**Properties of films with (100) faces: ionisation energy, minimum direct gap and electron affinity**

Listed here are 10 films with (100) faces together with their ionisation energy, minimum direct gap and electron affinity. All values were obtained from PBE calculations carried out in GPAW. The crystal structures were relaxed beforehand with r2SCAN.

| crystal | crystal structure | film | ionisation energy (eV) | minimum direct gap (eV) | electron affinity (eV) |
|---|---|---|---|---|---|
| SnO2(100) | Pbcn | 7.1 Å | 7.8 | 1.43 | 6.4 |
| CdHgS2(100) | Pmn2_1 | 8.5 Å | 5.9 | 1.42 | 4.5 |
| AlGa2N3(100) | Imm2 | 9.5 Å | 5.7 | 2.14 | 3.7 |
| AlInP2(100) | Pmn2_1 | 6.0 Å | 5.4 | 1.43 | 4.2 |
| SrBiIO2(100) | Cmcm | 8.8 Å | 5.4 | 0.89 | 4.5 |
| ZnCd2Te3(100) | Imm2 | 4.5 Å | 5.3 | 2.30 | 3.0 |
| Tl2CdGeTe4(100) | I-42m | 12.5 Å | 5.3 | 0.83 | 4.4 |
| SnPbTeSe(100) | P4/nmm | 4.4 Å | 4.6 | 1.24 | 3.5 |
| Pb2SeS(100) | P4/nmm | 8.6 Å | 4.5 | 1.21 | 3.4 |
| KCdSb(100) | P4/nmm | 19.2 Å | 3.2 | 0.30 | 2.9 |

There is a general tendency for the ionisation energy to be higher when the electron affinity is larger. Compared with AlGa2N3(100), Tl2CdGeTe4(100) has a larger electron affinity (4.4 eV versus 3.7 eV) but a lower ionisation energy (5.3 eV versus 5.7 eV), contrary to the general pattern. Of the crystals listed, SnO2(100) has the largest electron affinity, at 6.4 eV, and KCdSb(100) has the smallest, at 2.9 eV.